**Band gap, electron affinity and ionisation energy of films with (010) faces**

Below are 14 films with (010) faces with their band gap, electron affinity and ionisation energy, all computed at the PBE+D3(BJ) level using CP2K. All crystal structures used here come from an earlier relaxation with PBE.

\begin{tabular}{lrrrrr}
\hline
crystal & crystal structure & film & band gap (eV) & electron affinity (eV) & ionisation energy (eV) \\
\hline
Al2Ga2InAs5(010) & Cm & 6.2 Å & 0.410 & 4.7 & 5.125 \\
GaIn2AsP2(010) & Imm2 & 8.3 Å & 0.944 & 4.1 & 5.028 \\
Ga2InSb3(010) & Imm2 & 13.5 Å & 0.480 & 4.0 & 4.465 \\
MgSiN2(010) & Pna2\_1 & 9.7 Å & 2.935 & 2.7 & 5.623 \\
Ga3AlAs4(010) & Cm & 10.2 Å & 1.267 & 3.9 & 5.207 \\
SiO2(010) & Cc & 13.2 Å & 1.492 & 5.1 & 6.554 \\
Mg3ZnO4(010) & C2/m & 7.6 Å & 1.192 & 3.4 & 4.591 \\
La4S5O(010) & Cm & 8.6 Å & 2.321 & 2.0 & 4.349 \\
Al3Ga2Sb5(010) & Cm & 8.8 Å & 0.773 & 4.0 & 4.791 \\
AlGa2InP4(010) & Cm & 4.0 Å & 2.033 & 3.7 & 5.715 \\
Mg2ZnO3(010) & C2/m & 4.5 Å & 0.795 & 4.2 & 4.963 \\
Mg3Zn2O5(010) & Immm & 4.3 Å & 2.272 & 2.9 & 5.222 \\
Ga2In3As5(010) & Cm & 6.4 Å & 0.498 & 4.3 & 4.837 \\
CdHg4TeSe4(010) & Imm2 & 9.0 Å & 0.602 & 4.6 & 5.251 \\
\hline
\end{tabular}

Of all entries, MgSiN2(010) has the largest band gap, at 2.935 eV, and Al2Ga2InAs5(010) the smallest, at 0.410 eV. Crystals with a larger band gap tend to have a smaller electron affinity.

SiO2(010) runs against this trend: its band gap is larger than that of Ga2InSb3(010) (1.492 eV against 0.480 eV), yet its electron affinity, at 5.1 eV, is larger than the 4.0 eV of Ga2InSb3(010). For the 7 crystals that contain gallium, the mean band gap is 0.915 eV, compared with 1.658 eV for all other entries.